### Defect formation energy and outward shift of the neighbours of oxygen vacancies in crystals that contain oxygen

Below are the defect formation energy and outward shift of the neighbours of 14 oxygen vacancies in crystals that contain oxygen. They come from SevenNet-0 calculations in SevenNet 0.13.0.

| crystal | crystal structure | defect | defect formation energy (eV) | mean outward shift of neighbours (Å) |
|---|---|---|---|---|
| ZrHfSiGeO8 | I-4m2 | O vacancy (next to 1 Ge), cell of 35 atoms | 3.747 | -0.4 |
| Zn6CdO7 | C2/m | O vacancy (site 2 of 4), cell of 41 atoms | 3.841 | -0.1 |
| GaInCu2O4 | P-3m1 | O vacancy (next to 1 Cu and 3 Ga), cell of 31 atoms | 3.981 | 0.0 |
| SnSiO4 | Cmmm | O vacancy (3-fold site), cell of 23 atoms | 4.263 | 0.1 |
| AlGaIn2O6 | P-6m2 | O vacancy (next to 1 Al), cell of 29 atoms | 4.504 | 0.3 |
| ZrTi2Pb3O9 | P4mm | O vacancy (site 4 of 6), cell of 29 atoms | 4.553 | 0.5 |
| K2TaNbO6 | P4/mmm | O vacancy (next to 2 Ta), cell of 29 atoms | 5.050 | 0.2 |
| MgZnO2 | Pmc2_1 | O vacancy (site 1 of 2), cell of 31 atoms | 5.457 | -0.1 |
| Mg2CdO3 | I-4m2 | O vacancy (next to 4 Mg), cell of 29 atoms | 5.769 | 0.3 |
| SiO2 | P1 | O vacancy (site 3 of 8), cell of 23 atoms | 5.786 | -0.2 |
| TiO | C2/m | O vacancy (site 1 of 3), cell of 29 atoms | 5.794 | 0.2 |
| MgTa2O6 | P4_2/mnm | O vacancy (site 1 of 2), cell of 35 atoms | 5.842 | 0.2 |
| HfTi3O8 | Pm | O vacancy (site 5 of 8), cell of 23 atoms | 6.402 | 0.0 |
| HfO2 | P2_1/c | O vacancy (3-fold site), cell of 23 atoms | 7.242 | 0.0 |

For defect formation energy, the O vacancy in HfO2 stands at the top with 7.242 eV. The O vacancy in ZrHfSiGeO8 stands at the bottom with 3.747 eV. Here, knowing the defect formation energy says little about the outward shift of the neighbours. The defect formation energy of the O vacancy in SiO2 (5.786 eV) is close to that of the O vacancy in MgTa2O6 (5.842 eV). The outward shift of the neighbours, however, is -0.2 Å for the O vacancy in SiO2 and 0.2 Å for the O vacancy in MgTa2O6.

Defect energies are for neutral defects, with atoms exchanged with the pure elements.